For 9 crystals of space group Pmma, the density, mean nearest-neighbour distance and density of states near the Fermi level were calculated in GPAW at the PBE level and are listed below.

| crystal | density (g/cm³) | mean nearest-neighbour distance (Å) | DOS within 0.2 eV of the Fermi level (states/eV per atom) |
|---|---|---|---|
| TiPd | 8.139 | 2.7412 | 1.2 |
| IrW | 20.662 | 2.7351 | 0.6 |
| AgW | 14.586 | 2.7138 | 0.7 |
| HfTiGe2 | 8.730 | 2.7054 | 0.5 |
| Pd2SiGe | 8.484 | 2.5499 | 0.2 |
| SiSn | 4.412 | 2.5403 | 0.1 |
| Si3Sn | 3.546 | 2.4425 | 0.1 |
| S | 2.330 | 2.3203 | 0.5 |
| NbVN2 | 7.322 | 2.1366 | 0.3 |

Crystals with a larger mean nearest-neighbour distance mostly have a higher density of states near the Fermi level as well, though not in every case. Compare Pd2SiGe with S. The mean nearest-neighbour distance of Pd2SiGe is larger (2.5499 Å against 2.3203 Å), yet its density of states near the Fermi level (0.2 states/eV per atom) is lower than that of S (0.5 states/eV per atom). Similar mean nearest-neighbour distance does not guarantee similar density of states near the Fermi level: TiPd (2.7412 Å, 1.2 states/eV per atom) and IrW (2.7351 Å, 0.6 states/eV per atom) are a case in point.